**Data on crystals of three elements: elastic constant C33 and entropy at 298 K**

All elastic constant C33 and entropy at 298 K values for the 9 crystals of three elements below were calculated in VASP 6.6.1 at the PBEsol level.

| crystal | C33 (GPa) | entropy at 298 K (J/(K·mol of atoms)) |
|---|---|---|
| Ga2HgTe4 (I-4) | 48 | 45 |
| MgPb2Se3 (P-3m1) | 88 | 45 |
| LuTlS2 (R-3m) | 100 | 40 |
| Mg2ZnTe3 (I-4m2) | 54 | 40 |
| RbLiS (P4/nmm) | 39 | 33 |
| Al2BAs3 (P3m1) | 193 | 25 |
| HfTa2C3 (I4/mmm) | 711 | 21 |
| HfTiN2 (P4/mmm) | 643 | 19 |
| AlB3P4 (P3m1) | 367 | 15 |

In general, a higher entropy at 298 K goes along with a lower elastic constant C33 in this set. This is not without exceptions. MgPb2Se3, whose entropy at 298 K of 45 J/(K·mol of atoms) is higher than that of RbLiS (33 J/(K·mol of atoms)), has an elastic constant C33 of 88 GPa, which is higher than the 39 GPa of RbLiS.